# Transverse speed of sound, formation energy and volume per atom of crystals that contain selenium, as calculated

For 9 crystals that contain selenium we calculated the transverse speed of sound, formation energy and volume per atom with PBEsol in GPAW 26.7.0, and the table collects the results.

```
crystal     structure  transverse speed of sound (km/s)  formation energy (eV/atom)  volume per atom (Å³)
Cd2HgTe2Se      I-4m2                               1.5                      -0.358                  32.0
Sn4Te3Se       P4/mmm                               2.1                      -0.305                  29.8
Cd3HgSe2S2       Pmm2                               1.6                      -0.502                  26.5
Cd2Hg2SeS3       P3m1                               1.6                      -0.424                  25.9
InSe             Pnnm                               1.8                      -0.473                  25.3
ZnCdSe2          P3m1                               1.9                      -0.591                  25.1
Zn6TeSe3S2       P3m1                               2.4                      -0.641                  22.1
ScSe        NiAs type                               3.1                      -1.690                  19.8
Al4SeCN2        I-42m                               4.8                      -0.728                  13.2
```

If you scan the transverse speed of sound column, the top value belongs to Al4SeCN2 with 4.8 km/s and the bottom value to Cd2HgTe2Se with 1.5 km/s. As a rough pattern, crystals with a larger volume per atom tend to have a lower transverse speed of sound, though not every pair follows it. One pair that breaks the pattern is Sn4Te3Se and Cd2Hg2SeS3. The volume per atom of Sn4Te3Se is 29.8 Å³ and that of Cd2Hg2SeS3 is 25.9 Å³, yet the transverse speed of sound of Sn4Te3Se, 2.1 km/s, is higher than the 1.6 km/s of Cd2Hg2SeS3. For the 4 crystals that contain cadmium, the transverse speed of sound averages 1.6 km/s, compared with 2.8 km/s for the remaining ones.